### Elastic constant C12, Poisson's ratio and density of crystals of two elements

The elastic constant C12, Poisson's ratio and density of 16 crystals of two elements were computed at the PET-OMAD-S level with UPET. The table below collects the results.

```
crystal              C12 (GPa)  Poisson's ratio  density (g/cm³)
KC (I4_1/acd)               16           0.3211              1.7
NaZn3 (Cu3Au type)          23           0.2155              5.4
SnP (rock salt)             29           0.2658              5.9
ScAl3 (Cu3Au type)          45           0.2000              3.1
ZnS (rock salt)             56           0.2652              5.1
Be5Co (F-43m)               76           0.1841              3.6
Zn3Au (Cu3Au type)         112           0.4103             11.2
Nb3Rh (Pm-3n)              114           0.3238              9.5
LaPt2 (cubic Laves)        116           0.3284             14.9
RuGe (CsCl type)           137           0.3272             10.7
NbMo (CsCl type)           142           0.3711              9.6
GaRu (CsCl type)           161           0.3105             10.6
Ni3Si (Cu3Au type)         185           0.3027              8.2
AgPt3 (Cu3Au type)         192           0.3654             18.9
WMo (CsCl type)            198           0.3291             15.0
IrO2 (rutile)              276           0.3434             11.8
```

Zn3Au had the highest Poisson's ratio in the table (0.4103), and Be5Co had the lowest Poisson's ratio (0.1841). Crystals with a higher Poisson's ratio mostly had a higher density as well. KC was an exception when compared with NaZn3. Its Poisson's ratio was higher, 0.3211 against 0.2155, and yet its density was lower, 1.7 g/cm³ against 5.4 g/cm³. NbMo and LaPt2 formed a further exception: NbMo had the higher Poisson's ratio of the two (0.3711 against 0.3284), yet its density of 9.6 g/cm³ was lower than the 14.9 g/cm³ of LaPt2. A similar Poisson's ratio did not mean a similar density: KC and RuGe had 0.3211 and 0.3272, yet 1.7 g/cm³ and 10.7 g/cm³.